### Computed maximum zone-centre phonon frequency without LO shift, band gap and minimum optical phonon frequency for crystals that contain oxygen

Here we have 10 crystals that contain oxygen. For each one, the maximum zone-centre phonon frequency without LO shift, band gap and minimum optical phonon frequency were calculated with PBEsol in VASP 6.6.1.

| crystal | structure | max. phonon at Γ, no LO shift (cm⁻¹) | band gap (eV) | min. optical phonon at Γ (cm⁻¹) |
|---|---|---|---|---|
| Y2ScAlO6 | P-6m2 | 825.0 | 3.1 | 101.71 |
| Ta2O5 | I4/mmm | 1043.5 | 1.6 | -177.01 |
| TiCO4 | P6_3mc | 1198.9 | 3.5 | -73.52 |
| Sr2TaBiO6 | R-3 | 755.5 | 2.3 | 46.81 |
| SrCeAlO4 | I4mm | 714.0 | 0.0 | 114.31 |
| Cu2O | R-3m | 679.4 | 1.1 | 72.65 |
| InOF | R-3m | 476.6 | 1.3 | 111.84 |
| KCaCO3F | P-6m2 | 1462.2 | 4.4 | 109.69 |
| SrRu2O6 | P-31m | 652.7 | 0.0 | 106.64 |
| RbKCu2O4 | Amm2 | 668.5 | 0.8 | 74.16 |

Now split the table. 3 crystals contain strontium. Their mean band gap is 0.8 eV. The others average 2.3 eV. Now compare the band gap with the maximum zone-centre phonon frequency without LO shift. Crystals whose band gap is larger mostly have a higher maximum zone-centre phonon frequency without LO shift too. This is a tendency, not a strict rule. Not every pair follows this. For InOF, the band gap is 1.3 eV, above the 0.0 eV of SrCeAlO4. But the maximum zone-centre phonon frequency without LO shift of InOF is 476.6 cm⁻¹, which is lower than the 714.0 cm⁻¹ of SrCeAlO4.

If you see a negative phonon frequency below, read it as imaginary. Imaginary frequencies mean the structure is not stable. It would not stay in this form.